# Calculated band gap and effective hole mass of crystals of three elements

The table lists the band gap and effective hole mass of 10 crystals of three elements, calculated with mBJ in VASP. The crystal structures come from an earlier relaxation with PBE+D3(BJ). The mean atomic mass is not a calculated result but follows from the formula.

```
crystal           band gap (eV)  mean atomic mass (u)  hole mass (mₑ)
Ge2CO2 (I-4m2)            3.090                 37.85             0.9
WMoO4 (P-6m2)             0.535                 57.30             0.7
WMoS4 (R3m)               0.941                 68.01             0.7
PtSnS4 (P2/m)             1.184                 73.67             0.6
Sn2Se3S (P3m1)            1.069                 84.40             0.8
CdPbO2 (P2_1/m)           1.800                 87.90             1.2
W4Se7S (Cm)               1.043                110.02             0.8
HfPtSe4 (P2/m)            0.418                114.91             0.4
HfSiTe4 (Cmc2_1)          0.506                119.50             0.6
HfTiI8 (P2)               1.394                124.16             0.7
```

In most cases, the crystals with the larger effective hole mass also have the larger band gap. WMoO4 and PtSnS4 run against this: WMoO4 has the larger effective hole mass (0.7 mₑ against 0.6 mₑ), yet its band gap is smaller (0.535 eV against 1.184 eV). W4Se7S and HfTiI8 also run against the tendency, since the effective hole mass is larger for W4Se7S (0.8 mₑ against 0.7 mₑ) but the band gap of W4Se7S (1.043 eV) is smaller than that of HfTiI8 (1.394 eV).